Here we compare 6 germanium-doped crystals that contain carbon in terms of their change in volume per atom, maximum gap near the Fermi level and distance to the site's neighbours. The values were computed with GFN1-xTB, using tblite 0.8.0.

| crystal | crystal structure | defect | change in volume (%) | max. gap near the Fermi level (eV) | mean distance to neighbours (Å) |
|---|---|---|---|---|---|
| Si3SnC4 | R3m | Ge-doped, cell of 32 atoms | -0.5 | 1.69 | 1.9616 |
| Si5SnC6 | P31m | Ge-doped, cell of 36 atoms | 0.4 | 2.86 | 2.0150 |
| Si4SnC5 | P3m1 | Ge-doped, cell of 30 atoms | 0.5 | 2.01 | 2.0304 |
| Si5PbC6 | Cm | Ge-doped, cell of 24 atoms | 0.6 | 1.70 | 2.0555 |
| C | diamond | Ge-doped, cell of 54 atoms | 3.9 | 5.56 | 1.7870 |
| SiC7 | P-43m | Ge-doped, cell of 32 atoms | 5.7 | 3.25 | 1.9863 |

The maximum gap near the Fermi level is largest for Ge-doped C (5.56 eV) and smallest for Ge-doped Si3SnC4 (1.69 eV). Crystals with a larger change in volume per atom mostly show a larger maximum gap near the Fermi level too, even if a few do not follow this pattern. Compare Ge-doped Si5PbC6 with Ge-doped Si5SnC6. Although Ge-doped Si5PbC6 has the larger change in volume per atom (0.6 % versus 0.4 %), its maximum gap near the Fermi level of 1.70 eV is smaller than that of Ge-doped Si5SnC6, which is 2.86 eV. For the 3 crystals that contain tin, the maximum gap near the Fermi level averages 2.19 eV. The other crystals in the table average 3.50 eV.